### Densities of states near the Fermi level for a set of crystals that contain bismuth

Below you will find 13 crystals that contain bismuth, together with their densities of states near the Fermi level. These numbers were calculated using SIESTA and PBEsol. The mean atomic mass is fixed by the formula alone, so it does not depend on the calculations.

```
crystal     structure  mean atomic mass (u)  DOS within 0.2 eV of the Fermi level (states/eV per atom)
AlBiH6          Fm-3m                  30.3                                                      0.103
Li2AuBi         F-43m                 105.0                                                      0.120
AlIn3Bi2P2        R3m                 106.4                                                      0.150
Li3Al2Bi2        C2/m                  70.4                                                      0.219
GaBiAsP          Pmm2                  96.1                                                      0.280
Cd3Bi2          Pn-3m                 151.0                                                      0.377
InAgBi           Imm2                 143.9                                                      0.429
InNi3AuBi        P3m1                 116.1                                                      0.454
MgSiBi2          P3m1                 117.6                                                      0.455
Ni3Bi4           C2/m                 144.6                                                      0.475
Bi2SbCl          R-3m                 143.8                                                      0.640
BaNi2BiAs        I4mm                 107.7                                                      0.740
BiTe        rock salt                 168.3                                                      0.769
```

- Broadly speaking, where the density of states near the Fermi level is higher, the mean atomic mass is higher as well.
- Compare BaNi2BiAs with Cd3Bi2. Although BaNi2BiAs has the higher density of states near the Fermi level of the two (0.740 states/eV per atom and 0.377 states/eV per atom), its mean atomic mass of 107.7 u is lower than the 151.0 u of Cd3Bi2.
- Averaged over the 3 crystals that contain aluminium, the density of states near the Fermi level is 0.157 states/eV per atom, compared with 0.474 states/eV per atom for the remaining crystals.